# Crystals that contain silicon: computed density and mean nearest-neighbour distance

Here are the calculated density and mean nearest-neighbour distance for 19 crystals that contain silicon, obtained with PBE in VASP.

```
crystal,density (g/cm³),mean nearest-neighbour distance (Å)
NbVW2Si4Ge4 (Pmma),8.6,2.63
LaIr3SiGe (P6/mmm),12.9,2.60
Hf2TaVSi4 (Pmmm),9.1,2.60
Ta4Si3Ge (Pmmm),11.3,2.60
TiTa2NbSi8 (Pmm2),6.7,2.53
TiTaV2Si8 (C222),5.6,2.51
Si3Ge5Sn2 (P3m1),4.6,2.49
Si9Ge7 (P3m1),3.6,2.41
NiPtSiGe (Pmn2_1),10.0,2.39
Ni3RuSi8 (R-3m),5.0,2.36
HfCo2NiSi4 (Pm),7.2,2.36
Ni4SiGe (C2/m),8.1,2.36
CoIrSi4 (P4/mmm),7.1,2.35
Co3RuSi3Ge (R3),7.6,2.35
CoNi3Si8 (Pm-3m),4.8,2.33
NbSi3Ge2C2 (P3m1),5.0,2.13
Si5SnC4 (Cm),3.9,1.87
TiSiSN2 (Cm),3.1,1.86
Na2MgSi2O6 (R-3),2.7,1.78
```

There is a tendency for the mean nearest-neighbour distance to be larger in crystals whose density is higher. Compare Co3RuSi3Ge with Si3Ge5Sn2: density 7.6 g/cm³ against 4.6 g/cm³, mean nearest-neighbour distance 2.35 Å against 2.49 Å. The density of Co3RuSi3Ge is higher, and still its mean nearest-neighbour distance is smaller. The same kind of exception occurs for CoIrSi4 and Si9Ge7. Although CoIrSi4 has the higher density of the two (7.1 g/cm³ against 3.6 g/cm³), its mean nearest-neighbour distance is smaller: 2.35 Å against 2.41 Å. NbVW2Si4Ge4 has the largest mean nearest-neighbour distance in the table (2.63 Å). The smallest mean nearest-neighbour distance belongs to Na2MgSi2O6 (1.78 Å).